# Crystals of space group Pc: Young's modulus and volume per atom

Listed are 17 crystals of space group Pc. For each, Young's modulus and volume per atom were calculated with PET-OMat-S, using UPET 0.3.1.

| crystal | Young's modulus (GPa) | volume per atom (Å³) |
|---|---|---|
| TaNbAsN | 123 | 16.526 |
| Ta2AsP | 267 | 16.746 |
| ZnCd2WN4 | 114 | 14.670 |
| HfVS4 | 99 | 18.247 |
| Zn2CdHgTe2Se2 | 47 | 29.888 |
| Na2AlGaTe4 | 20 | 35.123 |
| Mg2SiSnN4 | 195 | 12.524 |
| Zn2SiSnN4 | 215 | 12.168 |
| AlBSbAs | 109 | 21.206 |
| AlGa2InSb4 | 60 | 31.679 |
| Zn2Cd2Hg2Se3S3 | 49 | 26.131 |
| Nb4SbAsN2 | 162 | 15.971 |
| CoNi2Cu4Ir | 183 | 11.863 |
| HfWN2O2 | 285 | 11.148 |
| CoNiRhRu | 273 | 12.598 |
| ZrWO4 | 249 | 11.828 |
| CoNi2PdPt | 224 | 12.932 |

Young's modulus ranges from 20 GPa for Na2AlGaTe4 to 285 GPa for HfWN2O2. A higher Young's modulus mostly goes with a smaller volume per atom. Ta2AsP departs from the tendency relative to CoNi2Cu4Ir: Young's modulus 267 GPa against 183 GPa, volume per atom 16.746 Å³ against 11.863 Å³. Its volume per atom is thus larger although its Young's modulus is higher. Crystals that contain aluminium (3 entries) have a mean Young's modulus of 63 GPa, the others one of 178 GPa.